Listing of mean nearest-neighbour distance, density and maximum zone-centre phonon frequency without LO shift for crystals that contain barium

We calculate mean nearest-neighbour distance, density and maximum zone-centre phonon frequency without LO shift for 8 crystals that contain barium with r2SCAN, using GPAW 26.7.0, and list them below.

```
crystal  structure  mean nearest-neighbour distance (Å)  density (g/cm³)  max. phonon at Γ, no LO shift (cm⁻¹)
BaAgBi    P6_3/mmc                               3.1564            7.475                                   122
BaSi2       P4_332                               2.7745            4.162                                   348
BaAlSi       P-6m2                               2.8621            3.803                                   414
BaHCl     P6_3/mmc                               2.8123            4.086                                   913
BaS      rock salt                               3.2201            4.212                                   148
BaAlSn       P-6m2                               3.0373            4.802                                   311
BaAlGa       P-6m2                               2.9512            4.276                                   263
BaS      NiAs type                               3.2285            4.194                                   234
```

Across the table, densities and maximum zone-centre phonon frequencies without LO shift mostly move in opposite directions. Exceptions exist, among them BaAlSn and BaS (rock salt). The density of BaAlSn is higher (4.802 g/cm³ versus 4.212 g/cm³), while its maximum zone-centre phonon frequency without LO shift is higher (311 cm⁻¹ versus 148 cm⁻¹). Compare BaSi2 and BaHCl. Their densities nearly match at 4.162 g/cm³ and 4.086 g/cm³, while their maximum zone-centre phonon frequencies without LO shift stand clearly apart at 348 cm⁻¹ and 913 cm⁻¹.